The table lists work function and density of states near the Fermi level for 12 films that contain sulfur. I calculated every value with PBE, running GPAW.

<table>
<tr><th>crystal</th><th>crystal structure</th><th>film</th><th>work function (eV)</th><th>DOS within 0.2 eV of the Fermi level (states/eV per atom)</th></tr>
<tr><td>Te5S2(0001)</td><td>–</td><td>14 Å, S at the surface</td><td>5.47</td><td>0.31</td></tr>
<tr><td>ZnCuS4(001)</td><td>P2_1/c</td><td>5.9 Å</td><td>5.35</td><td>0.33</td></tr>
<tr><td>Ni3S2(10-11)</td><td>R32</td><td>12.2 Å</td><td>4.63</td><td>0.54</td></tr>
<tr><td>Hf3W3S2O10(010)</td><td>–</td><td>10 Å, S at the surface</td><td>4.27</td><td>0.62</td></tr>
<tr><td>Ir5S2O8(100)</td><td>–</td><td>11 Å, S at the surface</td><td>5.37</td><td>0.63</td></tr>
<tr><td>CuAgS2(010)</td><td>P2_1/c</td><td>9.3 Å</td><td>5.51</td><td>0.66</td></tr>
<tr><td>TaS(11-20)</td><td>WC type</td><td>6.5 Å</td><td>3.96</td><td>0.72</td></tr>
<tr><td>NiS(10-10)</td><td>NiAs type</td><td>12.0 Å</td><td>5.38</td><td>0.73</td></tr>
<tr><td>Ag5Se3S2(110)</td><td>–</td><td>10 Å, S at the surface</td><td>5.87</td><td>0.97</td></tr>
<tr><td>LuRuS2(11-20)</td><td>R-3m</td><td>3.9 Å</td><td>4.04</td><td>0.97</td></tr>
<tr><td>KNi2S2(101)</td><td>I4/mmm</td><td>11.0 Å</td><td>4.21</td><td>0.98</td></tr>
<tr><td>KNiS2(001)</td><td>C2/c</td><td>5.1 Å</td><td>4.75</td><td>1.44</td></tr>
</table>

The density of states near the Fermi level and the work function don't seem to be related in any clear way here. Take Hf3W3S2O10(010) and Ir5S2O8(100). Their density of states near the Fermi level is almost equal (0.62 states/eV per atom against 0.63 states/eV per atom), while their work function differs clearly (4.27 eV against 5.37 eV).